### The maximum zone-centre phonon frequency without LO shift, mean nearest-neighbour distance and Fermi velocity of crystals that contain titanium

Using SIESTA 5.4.2 with vdW-DF-cx, the maximum zone-centre phonon frequency without LO shift, mean nearest-neighbour distance and Fermi velocity were calculated for 7 crystals that contain titanium, and the table below gives the values.

```
crystal  structure  max. phonon at Γ, no LO shift (cm⁻¹)  mean nearest-neighbour distance (Å)  mean Fermi velocity (×10⁵ m/s)
TiIn     CsCl type                                   217                                 2.91                           2.314
TiCu       WC type                                   266                                 2.66                           2.959
TiS2     CdI2 type                                   374                                 2.42                           3.130
TiCo     CsCl type                                   240                                 2.55                           3.200
ZrTiGe2     P4/mmm                                   280                                 2.66                           3.474
TiSe2    CdI2 type                                   295                                 2.56                           3.715
HfTiN2      P4/mmm                                   586                                 2.19                           7.419
```

- Among these crystals, the largest mean nearest-neighbour distance belongs to TiIn (2.91 Å) and the smallest mean nearest-neighbour distance to HfTiN2 (2.19 Å).
- Where the maximum zone-centre phonon frequency without LO shift is higher, the mean nearest-neighbour distance is mostly smaller.
- Against this trend, ZrTiGe2 has a higher maximum zone-centre phonon frequency without LO shift than TiCo (280 cm⁻¹ and 240 cm⁻¹), but a mean nearest-neighbour distance that is larger, 2.66 Å as opposed to 2.55 Å.